### The density, mean nearest-neighbour distance, band gap and effective electron mass of crystals that contain oxygen from calculation

We start with 9 crystals that contain oxygen. Their density, mean nearest-neighbour distance, band gap and effective electron mass were calculated with rev-vdW-DF2 in CP2K, and the table shows the results.

| crystal | density (g/cm³) | mean nearest-neighbour distance (Å) | band gap (eV) | electron mass (mₑ) |
|---|---|---|---|---|
| SiO2 (Fd-3m) | 1.922 | 1.62 | 6.7 | 1.09 |
| ZrSiO4 (Pmc2_1) | 2.902 | 1.76 | 4.4 | 1.47 |
| CO2 (P4_12_12) | 3.188 | 1.38 | 6.5 | 1.00 |
| Sc3InO6 (Pm) | 4.526 | 2.06 | 2.6 | 0.53 |
| CaSb2O6 (P-31m) | 4.985 | 2.09 | 2.1 | 0.37 |
| SrO (P4/nmm) | 5.061 | 2.47 | 3.0 | 0.35 |
| ZnSnO3 (R3c) | 6.540 | 2.02 | 0.9 | 0.16 |
| LuGaO3 (R3m) | 7.491 | 2.09 | 1.2 | 0.24 |
| Hf3GeO8 (Cmmm) | 8.699 | 2.00 | 2.4 | 0.55 |

The band gap is largest for SiO2 (6.7 eV) and smallest for ZnSnO3 (0.9 eV). A larger band gap and a larger effective electron mass tend to go together in these crystals, even if not every crystal fits the pattern. Look at SrO and Hf3GeO8 to see that the rule is not strict: SrO has a larger band gap (3.0 eV against 2.4 eV), but a smaller effective electron mass (0.35 mₑ against 0.55 mₑ).